## Computed Poisson's ratio and Young's modulus of selected crystals that contain tantalum

The table below gives the Poisson's ratio and Young's modulus of 8 crystals that contain tantalum, all calculated with SevenNet-0 in SevenNet 0.13.0.

| crystal | Poisson's ratio | Young's modulus (GPa) |
|---|---|---|
| ZrTaSi4 (C2/m) | 0.3541 | 129.7 |
| LaLuTa2O8 (P-1) | 0.3223 | 145.6 |
| TaFe2 (cubic Laves) | 0.3621 | 130.9 |
| Ta4NbC5 (R-3m) | 0.3167 | 339.7 |
| TaW2N3 (P-6m2) | 0.3826 | 259.7 |
| LuScTa2O8 (P2) | 0.3275 | 160.6 |
| TaNb2VN4 (P4/mmm) | 0.4209 | 95.2 |
| Ta2NbVO8 (C222) | 0.3976 | 82.2 |

Crystals with a higher Poisson's ratio tend to have a lower Young's modulus, although the relation is not strict. The tendency does not hold for TaW2N3 and ZrTaSi4. With a Poisson's ratio of 0.3826, TaW2N3 exceeds ZrTaSi4 (0.3541), while its Young's modulus of 259.7 GPa is higher than the 129.7 GPa of ZrTaSi4. In this table the highest Young's modulus belongs to Ta4NbC5 (339.7 GPa) and the lowest to Ta2NbVO8 (82.2 GPa).